**Band gaps of crystals that contain indium**

PBE calculations in SIESTA supply the band gaps for the 8 crystals that contain indium of this table. Structural relaxation preceded these calculations and used r2SCAN. The mean atomic mass is not a calculated result but follows from the formula.

| crystal | band gap (eV) | mean atomic mass (u) |
|---|---|---|
| In2AuBi (F-43m) | 0.00 | 159 |
| Sc3InN4 (Cmmm) | 0.75 | 38 |
| In4SbAs2P (Cmmm) | 0.00 | 95 |
| InCuSeS (Cc) | 0.15 | 72 |
| In5Bi2AsP2 (Cm) | 0.00 | 113 |
| InAgS2 (I-42d) | 0.58 | 72 |
| Sc2InN3 (Immm) | 1.13 | 41 |
| InAg3O2 (Cmme) | 0.00 | 78 |

In most cases, a crystal with a larger band gap has a lower mean atomic mass. Sc2InN3 has a larger band gap than Sc3InN4 (1.13 eV against 0.75 eV). Its mean atomic mass, at 41 u, is nevertheless higher than the 38 u of Sc3InN4.

Whether each of these crystals can be made is not settled by such calculations. Some of them exist only on paper.